For 12 crystals of two elements, we calculated the cohesive energies with RPA@HF, using VASP, and collect the results in the following table. All structures were taken from an earlier relaxation with r2SCAN+rVV10. The mean atomic mass in the table is not a result of the calculations. It follows directly from the chemical formula.

| crystal | structure | cohesive energy (eV/atom) | mean atomic mass (u) |
|---|---|---|---|
| BN | Fmm2 | 6.477 | 12.41 |
| BN | P6_3/mmc | 6.476 | 12.41 |
| BN | P-6m2 | 6.476 | 12.41 |
| BN | wurtzite | 6.438 | 12.41 |
| CO2 | rutile | 5.193 | 14.67 |
| CO2 | Pbcn | 5.186 | 14.67 |
| BeC2 | rutile | 5.174 | 11.01 |
| MgC2 | rutile | 4.977 | 16.11 |
| BP | P6_3/mmc | 4.458 | 20.89 |
| MoSe2 | R3m | 3.775 | 84.63 |
| PbO | P4/nmm | 3.654 | 111.60 |
| PbS | P4/nmm | 3.130 | 119.63 |

Among the crystals in the table, BN (Fmm2) has the highest cohesive energy (6.477 eV/atom) and PbS has the lowest cohesive energy (3.130 eV/atom). In most cases, a higher mean atomic mass goes together with a lower cohesive energy. The trend does not hold for BN (Fmm2) and BeC2. Although BN (Fmm2) has the higher mean atomic mass of the two (12.41 u against 11.01 u), its cohesive energy is higher than that of BeC2 (6.477 eV/atom against 5.174 eV/atom). The mean cohesive energy is 6.467 eV/atom for the 4 crystals that contain nitrogen and 4.443 eV/atom for all other entries.